Calculated band gaps for crystals that contain gallium

The table lists band gaps for 13 crystals that contain gallium, calculated with HSE06@PBE in GPAW 26.7.0. These calculations use structures previously relaxed with PBEsol. The atomic mass column is taken from the formula and was not calculated.

| crystal | structure | band gap (eV) | mean atomic mass (u) |
|---|---|---|---|
| MgGa2O4 | spinel | 5.0 | 32.5 |
| GaInB2N4 | P3m1 | 1.7 | 32.8 |
| AlGa2P3 | I-4m2 | 2.3 | 43.2 |
| Al2Ga2AsP3 | Cm | 2.2 | 45.2 |
| K4TaGaCl12 | R-3m | 3.0 | 46.2 |
| GaB2As3 | Cmc2_1 | 1.5 | 52.7 |
| GaInN2 | Pmn2_1 | 1.5 | 53.1 |
| Al4GaAs5 | Cm | 2.1 | 55.2 |
| Al2GaAs3 | I-4m2 | 2.0 | 58.1 |
| AlGa3In4P8 | P3m1 | 1.7 | 59.0 |
| Ga2Ag2SeS3 | Fmm2 | 1.4 | 66.3 |
| Al6Ga4InBSb12 | Cm | 1.3 | 84.5 |
| GaAlSb2 | Pmc2_1 | 1.0 | 85.1 |

Where the band gap is larger, the mean atomic mass is lower in most cases. The comparison between K4TaGaCl12 and GaInB2N4 breaks the pattern. The band gap is 3.0 eV for K4TaGaCl12 and 1.7 eV for GaInB2N4, but the mean atomic mass of K4TaGaCl12, 46.2 u, is higher than the 32.8 u found for GaInB2N4. GaB2As3 and Al2GaAs3 give one more exception. Although the band gap of Al2GaAs3 is larger (2.0 eV compared with 1.5 eV), the mean atomic mass of Al2GaAs3 is higher: 58.1 u compared with 52.7 u for GaB2As3. MgGa2O4 has the largest band gap (5.0 eV), GaAlSb2 the smallest (1.0 eV). Calculations like these leave open whether each crystal can be made. A few have never existed outside of paper.